Calculated substitution energy, change in volume per atom and distance to the site's neighbours of tin-doped crystals

We calculated the substitution energy, change in volume per atom and distance to the site's neighbours of 8 tin-doped crystals with PET-OMAD-S, using UPET, and collected the results in this table.

\begin{tabular}{lrrrrr}
\hline
crystal & crystal structure & defect & substitution energy (eV) & change in volume (\%) & mean distance to neighbours (Å) \\
\hline
TiNb2Mo4 & Fmm2 & Sn-doped, cell of 28 atoms & -0.3 & 0.69 & 2.995 \\
Sb & R-3m & Sn-doped, +1.5\% biaxial strain in the (0001) plane, cell of 32 atoms & 0.0 & -0.12 & 3.119 \\
SiGe & Imm2 & Sn-doped, cell of 32 atoms & 0.3 & 1.49 & 2.563 \\
GaIn4As5 & R3m & Sn-doped, cell of 30 atoms & 0.4 & 0.36 & 2.634 \\
MgAl3 & Cmmm & Sn-doped, cell of 32 atoms & 0.5 & 0.84 & 2.955 \\
Sc2GaInN4 & P3m1 & Sn-doped, cell of 32 atoms & 0.8 & 1.50 & 2.117 \\
BP & Imm2 & Sn-doped, −1.2\% biaxial strain in the (110) plane, cell of 32 atoms & 3.3 & 1.32 & 2.167 \\
ZrHf2TiN4 & P2/m & Sn-doped, cell of 32 atoms & 6.1 & 2.62 & 2.264 \\
\hline
\end{tabular}

On the whole, a larger change in volume per atom goes along with a smaller distance to the site's neighbours in this table. Not every pair fits. The change in volume per atom of Sn-doped TiNb2Mo4 is larger than that of Sn-doped GaIn4As5 (0.69 % against 0.36 %), and still the distance to the site's neighbours of Sn-doped TiNb2Mo4 is larger (2.995 Å against 2.634 Å). The change in volume per atom ranges from -0.12 % for Sn-doped Sb up to 2.62 % for Sn-doped ZrHf2TiN4. The defects are neutral, and their energies are for atoms exchanged with the pure elements.